For 6 crystals of space group P-6m2, the density and Young's modulus were calculated with vdW-DF-C09 using SIESTA 5.4.2. The values are given below. No calculation is needed for the mean atomic mass, which is fixed by the formula of each crystal.

| crystal | density (g/cm³) | mean atomic mass (u) | Young's modulus (GPa) |
|---|---|---|---|
| LaScO3 | 4.2 | 46.4 | 95.66 |
| MoSnS4 | 4.9 | 57.1 | 73.25 |
| AlN | 3.0 | 20.5 | 95.24 |
| ReSnS4 | 6.2 | 72.2 | 64.23 |
| B2PN | 2.3 | 16.7 | 139.26 |
| In2SeS | 5.1 | 85.2 | 43.83 |

A higher Young's modulus mostly goes together with a lower mean atomic mass in this table. An exception is found for LaScO3 and AlN: LaScO3 has the higher Young's modulus of the two (95.66 GPa against 95.24 GPa), yet its mean atomic mass is higher (46.4 u against 20.5 u). Of all entries, B2PN has the highest Young's modulus, at 139.26 GPa, while In2SeS has the lowest Young's modulus, at 43.83 GPa. The 3 crystals that contain sulfur have a mean Young's modulus of 60.44 GPa. For the remaining crystals it is 110.05 GPa.